# Table of maximum zone-centre phonon frequency without LO shift and transverse speed of sound for crystals of space group R-3m

Calculated maximum zone-centre phonon frequency without LO shift and transverse speed of sound are given here for 16 crystals of space group R-3m. The method is SevenNet-l3i5, and the program is SevenNet 0.13.0.

| crystal | max. phonon at Γ, no LO shift (cm⁻¹) | transverse speed of sound (km/s) |
|---|---|---|
| MgPtO2 | 739 | 2.32 |
| Mg2GaNi3 | 328 | 2.72 |
| Rh3Ge2Se2 | 278 | 1.87 |
| NaTaAs2 | 213 | 1.54 |
| LiAlTe2 | 253 | 1.92 |
| Hf2Cr3CN4 | 715 | 3.23 |
| Cs4NbTlBr12 | 227 | 0.89 |
| Hf4VC5 | 697 | 3.80 |
| LiScO2 | 808 | 4.13 |
| KBiF4 | 418 | 2.02 |
| InCu3O2 | 589 | 1.35 |
| Lu4Zn2CuIr | 126 | 1.50 |
| CdPbSe2 | 149 | 1.68 |
| Zr2CO | 557 | 3.41 |
| Mn3Fe3Ge2 | 271 | 2.90 |
| Ta2BP | 577 | 2.42 |

- The transverse speed of sound and the maximum zone-centre phonon frequency without LO shift tend to rise together in this table.
- The tendency fails for Mn3Fe3Ge2 and InCu3O2. The transverse speed of sound is 2.90 km/s for Mn3Fe3Ge2 and 1.35 km/s for InCu3O2. The maximum zone-centre phonon frequency without LO shift is 271 cm⁻¹ for Mn3Fe3Ge2 and 589 cm⁻¹ for InCu3O2, so that of Mn3Fe3Ge2 is lower.
- The maximum zone-centre phonon frequency without LO shift ranges from 126 cm⁻¹ for Lu4Zn2CuIr to 808 cm⁻¹ for LiScO2.